### Elastic constant C44, elastic constant C11 and minimum optical phonon frequency in crystals that contain silicon

Calculations with MACE-MPA-0 in MACE give the elastic constant C44, elastic constant C11 and minimum optical phonon frequency shown here. The set holds 11 crystals that contain silicon.

| crystal | C44 (GPa) | C11 (GPa) | min. optical phonon at Γ (cm⁻¹) |
|---|---|---|---|
| NbRuSi (half-Heusler) | 98 | 336 | 233.84 |
| Si14GeC (P-42m) | 60 | 110 | 109.10 |
| SiPb3 (R3m) | 4 | 44 | 28.35 |
| PtSiSnC (P3m1) | 13 | 113 | 21.04 |
| TaNbSi (P3m1) | 44 | 171 | 94.97 |
| Ta3Nb3Si2 (R32) | 121 | 368 | 95.28 |
| TiPdSi (P-62m) | 105 | 223 | 104.24 |
| ZrZnSi (P-62m) | 86 | 168 | 101.51 |
| NbWSi4 (I4_1/amd) | 163 | 491 | 123.50 |
| LiSiPb (P6_3/mmc) | 5 | 41 | 35.83 |
| Hf3Si3N8 (P-6) | 24 | 166 | -151.27 |

As a rule, a higher elastic constant C44 goes with a higher minimum optical phonon frequency. Some crystals may not follow it. Take Ta3Nb3Si2 and Si14GeC. Ta3Nb3Si2 has the higher elastic constant C44, 121 GPa against 60 GPa. But its minimum optical phonon frequency is lower, 95.28 cm⁻¹ against 109.10 cm⁻¹. Minimum optical phonon frequency spans from -151.27 cm⁻¹ for Hf3Si3N8 to 233.84 cm⁻¹ for NbRuSi. So NbRuSi has the highest minimum optical phonon frequency and Hf3Si3N8 the lowest minimum optical phonon frequency. The 4 crystals that contain niobium have a mean minimum optical phonon frequency of 136.90 cm⁻¹. The others average 35.54 cm⁻¹.

Some entries in the table are negative. These are imaginary frequencies, written with a minus sign. They tell us that the structure is unstable as given.